We tabulate the distance to the site's neighbours and change in volume per atom for 18 point defects in crystals that contain silicon. Every entry was calculated. The method is PET-OMat-S, and the program is UPET.

| crystal | crystal structure | defect | mean distance to neighbours (Å) | change in volume (%) |
|---|---|---|---|---|
| CoSi | R3 | 6.25% Fe, +1.6% biaxial strain in the (111) plane | 2.5392 | −0.029 |
| Si4Ge3Sn5 | P3m1 | Al-doped, cell of 36 atoms | 2.5935 | 0.070 |
| Si5Ge2C3 | Imm2 | 10% Ga | 2.0582 | 0.702 |
| Ni3PtSi4 | Pmc2_1 | 6.25% Sn | 2.6566 | 2.403 |
| TaIrSi | Pnma | Ni-doped, cell of 24 atoms | 2.3667 | −1.055 |
| Si3Ge | Pmma | 12.5% P | 2.3614 | −1.030 |
| SiO2 | P1 | Al-doped, cell of 48 atoms | 1.7555 | 0.939 |
| NbNiSi | half-Heusler | 25% Co | 2.4428 | −0.418 |
| HfTiSi2 | Pmc2_1 | 12.5% Zr | 2.7566 | 1.046 |
| ZrSi2 | Cmcm | Hf-doped, cell of 30 atoms | 2.8095 | −0.262 |
| Si2GeO6 | C2 | In-doped, cell of 36 atoms | 2.0240 | 2.107 |
| W4Si5Ge3 | Amm2 | 5% Al | 2.6803 | 0.280 |
| Si2GeN4 | Pm | 6.25% C | 1.8092 | 1.239 |
| SiGeO4 | Cmmm | V-doped, cell of 24 atoms | 1.9317 | 3.293 |
| TiSi5C6 | P3m1 | 6.67% P | 1.8414 | −0.614 |
| Si3N4 | P31c | Sn-doped, cell of 28 atoms | 1.9926 | 4.439 |
| Si3Ge7 | R3m | P-doped, cell of 30 atoms | 2.4242 | −0.226 |
| Si7Ge | Cm | 3.57% Al | 2.4452 | 1.070 |

No clear link between the change in volume per atom and the distance to the site's neighbours appears in this table.